Values of minimum optical phonon frequency, mean nearest-neighbour distance and bulk modulus for crystals that contain molybdenum

Listed here are the minimum optical phonon frequency, mean nearest-neighbour distance and bulk modulus of 12 crystals that contain molybdenum. Each value was computed with PBE in the unnamed plane-wave code.

\begin{tabular}{lrrr}
\hline
crystal & min. optical phonon at Γ (cm⁻¹) & mean nearest-neighbour distance (Å) & bulk modulus (GPa) \\
\hline
W2MoSi6 (C2/m) & 157 & 2.6063 & 214 \\
NbNiMo2 (Heusler) & 100 & 2.7032 & 209 \\
AuIrMo6 (Pm-3) & 86 & 2.5404 & 253 \\
WMo3N4 (P-3m1) & 88 & 2.1690 & 359 \\
Mo3B (Cmcm) & 141 & 2.3289 & 272 \\
MoSiC2 (P6\_3mc) & 79 & 1.9371 & 211 \\
Na2TiMoO6 (P4/mmm) & -205 & 2.0473 & 169 \\
TaMoC2 (P4/mmm) & 138 & 2.2118 & 328 \\
TiMn2Mo (Heusler) & 223 & 2.5763 & 230 \\
CsLiMoO4 (F-43m) & -65 & 2.0482 & 32 \\
Mo2P3F3 (Cmmm) & -82 & 2.1475 & 95 \\
NbMoN2 (P-3m1) & 188 & 2.1984 & 327 \\
\hline
\end{tabular}

NbNiMo2 has the largest mean nearest-neighbour distance in the table, 2.7032 Å. MoSiC2 has the smallest mean nearest-neighbour distance, 1.9371 Å. The mean nearest-neighbour distance and the minimum optical phonon frequency tend to go together. A larger mean nearest-neighbour distance usually comes with a higher minimum optical phonon frequency. NbNiMo2 and NbMoN2 go against this. The mean nearest-neighbour distance of NbNiMo2 is larger, 2.7032 Å against 2.1984 Å. Yet its minimum optical phonon frequency is lower, 100 cm⁻¹ against 188 cm⁻¹. The table lists imaginary frequencies as negative numbers. Where one appears, the structure is not stable in this form.